Table of density, density of states near the Fermi level and volume per atom for crystals of space group I4/mmm

Here we look at 8 crystals of space group I4/mmm. The table shows their density, density of states near the Fermi level and volume per atom. We calculated these values with BEEF-vdW, using VASP 6.6.1.

<table>
<tr><th>crystal</th><th>density (g/cm³)</th><th>DOS within 0.2 eV of the Fermi level (states/eV per atom)</th><th>volume per atom (Å³)</th></tr>
<tr><td>Fe2CoPt5</td><td>16.265</td><td>0.79</td><td>14.6</td></tr>
<tr><td>Nb2Ru</td><td>9.461</td><td>0.97</td><td>16.8</td></tr>
<tr><td>Al4Co2RhRu</td><td>7.043</td><td>0.30</td><td>12.7</td></tr>
<tr><td>Ru8W</td><td>12.870</td><td>1.21</td><td>14.2</td></tr>
<tr><td>HfTi3N4</td><td>7.660</td><td>0.44</td><td>10.2</td></tr>
<tr><td>CuPt2</td><td>17.026</td><td>1.26</td><td>14.8</td></tr>
<tr><td>AuPd3</td><td>13.029</td><td>1.72</td><td>16.4</td></tr>
<tr><td>HfV3N4</td><td>8.333</td><td>0.91</td><td>9.6</td></tr>
</table>

The density and the density of states near the Fermi level tend to move together. Where the density is higher, the density of states near the Fermi level is usually higher too. A few crystals may not follow this. Here is one exception. The density of Fe2CoPt5 is 16.265 g/cm³, and that of Nb2Ru is 9.461 g/cm³. So Fe2CoPt5 has the higher density. But the density of states near the Fermi level of Fe2CoPt5 is lower: 0.79 states/eV per atom, compared with 0.97 states/eV per atom for Nb2Ru. The density is highest for CuPt2. Its value is 17.026 g/cm³. The density is lowest for Al4Co2RhRu. Its value is 7.043 g/cm³.